# Crystals of space group P-62m that contain tin: volume per atom, formation energy and lattice parameter c

For this table we took 7 crystals of space group P-62m that contain tin and ran PET-OMAD-S calculations in UPET 0.3.1 to get their volume per atom, formation energy and lattice parameter c. The mean atomic mass column came from the formulas, not from the calculations.

| crystal | volume per atom (Å³) | formation energy (eV/atom) | c (Å) | mean atomic mass (u) |
|---|---|---|---|---|
| Pt6Si2Sn | 15.4 | -0.499 | 3.46 | 149 |
| HfAgSn | 20.1 | -0.181 | 4.25 | 135 |
| LuPtSn | 20.4 | -1.077 | 3.90 | 163 |
| ScAgSn | 20.6 | -0.529 | 4.29 | 91 |
| LuAgSn | 21.9 | -0.538 | 4.50 | 134 |
| YAgSn | 22.7 | -0.662 | 4.45 | 105 |
| YGaSn | 22.7 | -0.595 | 4.22 | 92 |

LuPtSn and ScAgSn had nearly the same volume per atom, 20.4 Å³ and 20.6 Å³, but clearly different mean atomic masses, 163 u and 91 u. When we lined up volume per atom against mean atomic mass, the crystals with a larger volume per atom mostly had a lower mean atomic mass, though not in every case. An exception we marked was YAgSn. Its volume per atom of 22.7 Å³ was larger than the 20.6 Å³ of ScAgSn, but its mean atomic mass of 105 u came out higher than the 91 u of ScAgSn.